Crystals of three elements: formation energy and mean nearest-neighbour distance

For 9 crystals of three elements, the table gives the formation energy and mean nearest-neighbour distance as calculated with LDA using VASP.

| crystal | formation energy (eV/atom) | mean nearest-neighbour distance (Å) |
|---|---|---|
| Ta2VN3 (P-6) | -1.460 | 2.037 |
| Zr6CN5 (C2/m) | -2.000 | 2.264 |
| NiPd2Si6 (Immm) | -0.341 | 2.365 |
| ReSeS (P-6m2) | -0.285 | 2.454 |
| ZrNi2Sb (P6_3/mmc) | -0.641 | 2.558 |
| GaCuSe2 (P4/mmm) | -0.257 | 2.567 |
| TiIrSi2 (P4/mmm) | -0.608 | 2.618 |
| In6Sb5As (P3m1) | -0.090 | 2.749 |
| AgAuSn8 (C222) | -0.061 | 2.840 |

AgAuSn8 has the largest mean nearest-neighbour distance in the table (2.840 Å). The smallest belongs to Ta2VN3 (2.037 Å). The formation energy and the mean nearest-neighbour distance mostly rise together across the table. Compared with ZrNi2Sb, NiPd2Si6 has the higher formation energy (-0.341 eV/atom against -0.641 eV/atom) and still the smaller mean nearest-neighbour distance (2.365 Å against 2.558 Å).